This table contains 12 crystals of space group R3m with their Young's modulus, density, Poisson's ratio and elastic constant C44, calculated with PET-OMat-S in UPET 0.3.1.

| crystal | Young's modulus (GPa) | density (g/cm³) | Poisson's ratio | C44 (GPa) |
|---|---|---|---|---|
| YGaN2 | 87.9 | 5.10 | 0.3710 | 21.6 |
| Cu4SeC4S3N4 | 47.6 | 3.05 | 0.3297 | 10.8 |
| Hf2Nb2RuN5 | 292.1 | 10.74 | 0.3114 | 136.1 |
| In4CdP4Se | 70.4 | 4.75 | 0.2875 | 23.4 |
| SrAsH | 47.4 | 4.00 | 0.2596 | 26.0 |
| GeSnTeSe | 42.3 | 5.80 | 0.2590 | 20.7 |
| Sc3AlInN5 | 286.4 | 5.13 | 0.2551 | 98.2 |
| Ta2Nb3V2C7 | 443.2 | 9.15 | 0.2447 | 205.2 |
| InBSbP | 104.6 | 5.18 | 0.2438 | 34.1 |
| Ga7Sb2As2P3 | 89.3 | 4.78 | 0.2436 | 32.1 |
| AlGa6Sb3As4 | 80.2 | 5.00 | 0.2431 | 29.1 |
| MnFe2Co | 251.2 | 9.04 | 0.1539 | 94.2 |

The data show a general tendency for density to increase as elastic constant C44 increases. Ga7Sb2As2P3 departs from the tendency relative to GeSnTeSe: elastic constant C44 32.1 GPa against 20.7 GPa, density 4.78 g/cm³ against 5.80 g/cm³. Its density is thus lower although its elastic constant C44 is higher.